# Computed values of volume per atom, formation energy and density for crystals of two elements

The table below lists the volume per atom, formation energy and density of 9 crystals of two elements, all of which I calculated with MACE-MPA-0 in MACE.

```
crystal	structure	volume per atom (Å³)	formation energy (eV/atom)	density (g/cm³)
InSe	Pnnm	28.76	-0.48	5.60
ZnS	P3m1	20.22	-0.82	4.00
CuCl	rock salt	17.03	-0.30	4.83
Nb5Si3	P6_3/mcm	16.34	-0.61	6.97
Pd3Pt	Cu3Au type	15.42	-0.02	13.85
FeNi	R-3m	11.43	0.02	8.32
FeNi3	Fm-3m	11.24	0.03	8.57
NbO2	fluorite	10.75	-2.42	6.43
WN	rock salt	10.62	0.18	15.47
```

There is a rough trend in the table. The crystals with a higher density usually also have a higher formation energy. I noticed at least one case that does not fit. With 6.97 g/cm³, the density of Nb5Si3 is higher than the 4.83 g/cm³ of CuCl, but the formation energy of Nb5Si3 is lower, at -0.61 eV/atom against -0.30 eV/atom. Of all the crystals in the table, WN has the highest formation energy (0.18 eV/atom) and NbO2 the lowest (-2.42 eV/atom).